The table below lists the net spin moment per atom and work function of 9 films with (010) faces that contain cobalt. All values were calculated with r2SCAN in the unnamed plane-wave code. The crystal structures used in these calculations had previously been relaxed with PBEsol.

| crystal | crystal structure | film | net moment per atom (μB) | work function (eV) |
|---|---|---|---|---|
| Fe2Co(010) | Fmmm | 9.9 Å | 2.4 | 4.94 |
| Fe3Co5Ni5Ru2(010) | – | 9 Å, Ru at the surface | 1.5 | 4.84 |
| FeCoCu(010) | – | 8 Å, Cu at the surface | 1.5 | 4.75 |
| MnFeCo(010) | – | 8 Å, Mn at the surface | 2.7 | 4.70 |
| CoRh(010) | Amm2 | 3.7 Å | 1.6 | 4.65 |
| Fe3CoNiPd(010) | Cm | 5.4 Å | 2.0 | 4.63 |
| AlFeCo(010) | – | 8 Å, Al at the surface | 1.4 | 4.44 |
| Co3B(010) | Pnma | 9.8 Å | 1.1 | 4.09 |
| Fe2CoNi3B3(010) | – | 8 Å, Co at the surface | 0.8 | 4.09 |

Crystals with a larger work function generally have a larger net spin moment per atom as well, although the relation is not strict. One deviation concerns Fe3Co5Ni5Ru2(010) and Fe3CoNiPd(010). The work function is larger for Fe3Co5Ni5Ru2(010), at 4.84 eV against 4.63 eV, but the net spin moment per atom of Fe3Co5Ni5Ru2(010), 1.5 μB, is smaller than that of Fe3CoNiPd(010), 2.0 μB. Of all the entries, MnFeCo(010) shows the largest net spin moment per atom (2.7 μB), while Fe2CoNi3B3(010) shows the smallest net spin moment per atom (0.8 μB).